## Calculated density and volume per atom of crystals of space group Fd-3m

We calculate the density and volume per atom of 15 crystals of space group Fd-3m. We use LDA and run the calculations in VASP. The table below shows the results. The formula fixes the mean atomic mass. The calculations do not produce it.

| crystal | mean atomic mass (u) | density (g/cm³) | volume per atom (Å³) |
|---|---|---|---|
| SiO2 | 20.03 | 1.99 | 16.75 |
| Si3N4 | 20.04 | 4.09 | 8.14 |
| Y2Ti2O7 | 35.05 | 5.17 | 11.25 |
| Ti2C | 35.91 | 4.70 | 12.70 |
| LiZn | 36.16 | 4.58 | 13.10 |
| LiGa | 38.33 | 4.59 | 13.87 |
| As2O3 | 39.57 | 4.50 | 14.59 |
| Ti2Bi2O7 | 56.88 | 7.81 | 12.10 |
| Sb2O3 | 58.30 | 6.17 | 15.69 |
| LiCd | 59.67 | 5.82 | 17.04 |
| LiIn | 60.88 | 5.45 | 18.54 |
| Ru2Bi2O7 | 66.55 | 9.25 | 11.95 |
| LiW | 95.39 | 11.24 | 14.09 |
| PdPt | 150.75 | 17.29 | 14.48 |
| AgAu | 152.42 | 15.41 | 16.42 |

The density ranges from 1.99 g/cm³ for SiO2 to 17.29 g/cm³ for PdPt. The table shows a trend. The mean atomic mass is usually higher in crystals whose density is higher. An exception is Y2Ti2O7 against As2O3: Y2Ti2O7 has the higher density of the two (5.17 g/cm³ against 4.50 g/cm³), yet its mean atomic mass of 35.05 u is lower than that of As2O3 (39.57 u). Each atom of As2O3 occupies more space than one of Y2Ti2O7, at 14.59 Å³ against 11.25 Å³. This explains the lower density of As2O3, even though its atoms are heavier. Expect LDA to give volumes slightly below measured ones, and densities slightly too high.